For this numerical experiment the elastic constant C11, density, Poisson's ratio and bulk modulus of 19 crystals that contain carbon were calculated with PET-OMat-S, using UPET, and the results are collected in the following table.

```
crystal      structure  C11 (GPa)  density (g/cm³)  Poisson's ratio  bulk modulus (GPa)
SiC              P-6m2     518.77              3.0           0.1142                 181
Ta2Mo4CN5         P3m1     507.77             11.0           0.2521                 331
HfTaNb2C4          R3m     492.64             10.6           0.2419                 275
Ti2TaC2N         P-3m1     481.60              8.4           0.2413                 265
Si6GeC7          I-4m2     468.15              3.6           0.1621                 202
NbCrCN             R3m     461.76              7.0           0.3730                 256
Hf6TaC4N3          R3m     460.08             13.2           0.2318                 250
Zr2Hf3CN4          R3m     428.01             10.8           0.2508                 242
Zr2Hf2CN3         R-3m     422.75             10.1           0.2415                 232
TiAlC2            R-3m     350.23              4.1           0.3112                 209
Ti2MoSiC2        P-6m2     347.26              5.6           0.2482                 206
Ta2NbSiC2         I4mm     346.16              9.9           0.3117                 195
Mg2Co3Ni3C2      P-4m2     342.36              6.5           0.3081                 182
NbSiC2           P-4m2     295.54              4.8           0.3903                 184
Ti4CS            I-4m2     292.36              4.2           0.3339                 123
InSiCN            P3m1     290.76              5.4           0.2231                 157
Si3C             P-4m2     202.28              2.7           0.2461                 124
ZrGeSnC           P3m1     120.88              6.1           0.3278                  85
VGaSiC            P3m1     112.29              4.4           0.4147                 105
```

- A general tendency emerges from the data, in that a higher bulk modulus is usually found in crystals with a higher density.
- Not all crystals follow the trend, as ZrGeSnC and Si6GeC7 show. The density is higher for ZrGeSnC (6.1 g/cm³ versus 3.6 g/cm³), but the bulk modulus of ZrGeSnC, 85 GPa, is lower than that of Si6GeC7, 202 GPa.
- Averaged over the 4 crystals that contain hafnium, the density comes to 11.2 g/cm³, compared with 5.8 g/cm³ for the others.